The table gives the defect formation energy, maximum shift of a host atom and density of states near the Fermi level of 15 point defects in crystals that contain scandium, all of which I computed at the r2SCAN level using the unnamed code.

| crystal | crystal structure | defect | defect formation energy (eV) | max. shift of a host atom (Å) | DOS within 0.4 eV of the Fermi level (states/eV per atom) |
|---|---|---|---|---|---|
| Sc5As4Se | I4/m | Sc interstitial, cell of 31 atoms | 4.6 | 0.43 | 0.429 |
| ScHf6N8 | Fm-3m | O interstitial, cell of 31 atoms | 0.9 | 0.19 | 0.137 |
| ScAgGe | P-62m | Ag interstitial, cell of 28 atoms | 3.6 | 1.27 | 0.328 |
| Y2Sc3N5 | R-3m | Y vacancy, cell of 39 atoms | 9.3 | 0.15 | 0.274 |
| Sc8ZrN6 | R-3 | Zr-on-Sc antisite (3-fold site), cell of 30 atoms | 0.5 | 0.03 | 0.369 |
| ScNbInC | P6_3mc | Nb vacancy, cell of 31 atoms | 5.0 | 0.12 | 0.510 |
| LiSc2Co | Heusler | Li-on-Sc antisite, cell of 32 atoms | 1.3 | 0.11 | 0.662 |
| ScAgSn | P-62m | Sc-on-Sn antisite (next to 6 Ag and 3 Sc), cell of 27 atoms | 2.1 | 0.08 | 0.501 |
| Sc7P3 | P6_3mc | Sc interstitial, cell of 41 atoms | 3.6 | 0.69 | 0.856 |
| ScZrHg6 | P-6m2 | Sc-on-Hg antisite (site 1 of 2), cell of 24 atoms | -0.5 | 0.20 | 0.566 |
| LaScPd6 | P4/mmm | Sc-on-La antisite, cell of 32 atoms | -0.1 | 0.10 | 0.458 |
| ScAl | R-3m | H interstitial, +4.5% biaxial strain in the (111) plane, cell of 33 atoms | 0.1 | 0.33 | 0.554 |
| ScNbC2 | R-3m | O interstitial, cell of 29 atoms | 0.2 | 0.14 | 0.178 |
| ScNi2 | cubic Laves | N interstitial, cell of 25 atoms | -0.1 | 0.50 | 0.655 |
| Sc4Co7Ge6 | Im-3m | Sc-on-Co antisite (6-fold site), cell of 34 atoms | 1.2 | 0.13 | 0.615 |

No consistent trend links the defect formation energy to the density of states near the Fermi level among these crystals. The defect formation energy ranges from -0.5 eV for the Sc-on-Hg antisite in ScZrHg6 to 9.3 eV for the Y vacancy in Y2Sc3N5. I consider neutral defects only, with energies taken relative to the pure elements as the reservoirs for exchanged atoms.